Table contents: density, band gap, formation energy and volume per atom of 11 crystals that contain selenium, from PW91 calculations performed with GPAW 26.7.0.

<table>
<tr><th>crystal</th><th>density (g/cm³)</th><th>band gap (eV)</th><th>formation energy (eV/atom)</th><th>volume per atom (Å³)</th></tr>
<tr><td>ZnSe (wurtzite)</td><td>5.108</td><td>1.182</td><td>−0.72</td><td>23.46</td></tr>
<tr><td>CdPb2Se3 (P-3m1)</td><td>7.675</td><td>0.481</td><td>−0.54</td><td>27.54</td></tr>
<tr><td>Cd4TeSeS2 (P3m1)</td><td>5.147</td><td>0.000</td><td>−0.58</td><td>29.05</td></tr>
<tr><td>AlGaSe3 (Cm)</td><td>4.803</td><td>0.554</td><td>−0.64</td><td>23.07</td></tr>
<tr><td>HfSnTe2Se2 (C2)</td><td>5.207</td><td>0.430</td><td>−0.46</td><td>37.75</td></tr>
<tr><td>Mg3ZnSe4 (P-6m2)</td><td>3.835</td><td>0.635</td><td>−1.06</td><td>24.59</td></tr>
<tr><td>GaIn3Se4 (I-42m)</td><td>5.464</td><td>0.000</td><td>−0.48</td><td>27.73</td></tr>
<tr><td>AlGaIn2Se6 (P-6m2)</td><td>5.235</td><td>0.000</td><td>−0.48</td><td>25.38</td></tr>
<tr><td>AgBiSe2 (P4/mmm)</td><td>7.779</td><td>0.000</td><td>−0.17</td><td>25.34</td></tr>
<tr><td>TaCdSe2 (P-6m2)</td><td>7.836</td><td>0.000</td><td>−0.60</td><td>23.91</td></tr>
<tr><td>Mn2SeS (P3m1)</td><td>3.812</td><td>0.000</td><td>−0.40</td><td>24.05</td></tr>
</table>

In most cases the band gap is smaller where the formation energy is higher. For HfSnTe2Se2 and Cd4TeSeS2 the trend does not hold: HfSnTe2Se2 has the higher formation energy (−0.46 eV/atom, −0.58 eV/atom for Cd4TeSeS2), and its band gap of 0.430 eV is larger than the 0.000 eV of Cd4TeSeS2.